Below are density of states near the Fermi level and maximum atomic spin moment for 6 crystals of space group P3m1, as obtained from calculations with r2SCAN in Quantum ESPRESSO. Prior to these calculations, all structures had been relaxed with PBE.

| crystal | DOS within 0.2 eV of the Fermi level (states/eV per atom) | max. spin moment of an atom (μB) |
|---|---|---|
| MnCoNi | 0.90 | 3.5 |
| CrFeCN | 0.80 | 2.1 |
| CoCuPt | 0.80 | 2.2 |
| MnCoPd | 0.75 | 3.9 |
| MnCoPt | 0.72 | 3.8 |
| TiCr4CN4 | 0.43 | 1.0 |

The highest density of states near the Fermi level in the table belongs to MnCoNi (0.90 states/eV per atom), the lowest to TiCr4CN4 (0.43 states/eV per atom). Within this set, maximum atomic spin moment does not follow density of states near the Fermi level in any clear way. Replacing one element by the next member of its group lowers the density of states near the Fermi level at each step: MnCoNi 0.90 states/eV per atom, MnCoPd 0.75 states/eV per atom, MnCoPt 0.72 states/eV per atom.